**Computed volume per atom, density, formation energy and net spin moment per atom for crystals that contain nickel**

Listed below are 8 crystals that contain nickel together with their volume per atom, density, formation energy and net spin moment per atom, as calculated with PBEsol using the unnamed plane-wave code.

```
crystal      structure  volume per atom (Å³)  density (g/cm³)  formation energy (eV/atom)  net moment per atom (μB)
CoNi2Rh           C2/m                  11.4             10.2                      0.0510                       0.9
MnGaNi2        Heusler                  11.6              8.6                     -0.2783                       1.0
CoNiPd2Pt2      P2_1/m                  13.5             14.8                     -0.0471                       0.7
MnFe2CoNi12       R-3m                  10.6              9.1                     -0.0554                       1.1
MnNiF6             R-3                  11.5              4.1                     -2.0910                       0.6
Co2Ni3Cu2           Cm                  10.6              9.4                      0.0517                       0.7
Ni5Pd             C2/m                  11.2              9.9                      0.0400                       0.6
MnGaNi        P6_3/mmc                  12.1              8.4                     -0.2519                       1.0
```

The values in the table reveal no clear connection between density and net spin moment per atom. Of the crystals in the table, 4 contain manganese. Their mean net spin moment per atom is 0.9 μB, against 0.7 μB for the others.